For 13 crystals that contain zinc, the minimum direct gaps were calculated with EV93 using VASP 6.6.1 and are given below. The geometries were taken from an earlier relaxation with HSE06. The mean atomic mass is derived from the composition and does not depend on the calculations.

```
crystal	structure	minimum direct gap (eV)	mean atomic mass (u)
Zn2HgTe3	P1	0.4	119.0
Zn4CdTeSe4	Imm2	1.3	81.7
ZnIn4As4S	R3m	0.4	85.6
ZnCN2	I-42d	4.4	26.4
Zn2HgSe3	P1	0.9	94.7
ZnTe	R3m	1.7	96.5
ZnGa4As4S	R3m	1.1	67.6
Sc4ZnAs4S	R3m	1.6	57.7
ZnSe	R3m	1.9	72.2
ZnAl4As4S	R3m	2.0	50.5
Zn2HgS3	P1	1.4	71.3
Zn3HgS4	P3m1	1.5	65.6
ZnS	R3m	2.8	48.7
```

The minimum direct gap decreases steadily down the group in the series ZnS 2.8 eV, ZnSe 1.9 eV, ZnTe 1.7 eV. The minimum direct gap and the mean atomic mass tend to run in opposite directions: a larger minimum direct gap usually comes with a lower mean atomic mass. ZnTe and ZnGa4As4S run against this tendency. The minimum direct gap is 1.7 eV for ZnTe and 1.1 eV for ZnGa4As4S, but the mean atomic mass of ZnTe, 96.5 u, is higher than that of ZnGa4As4S, 67.6 u.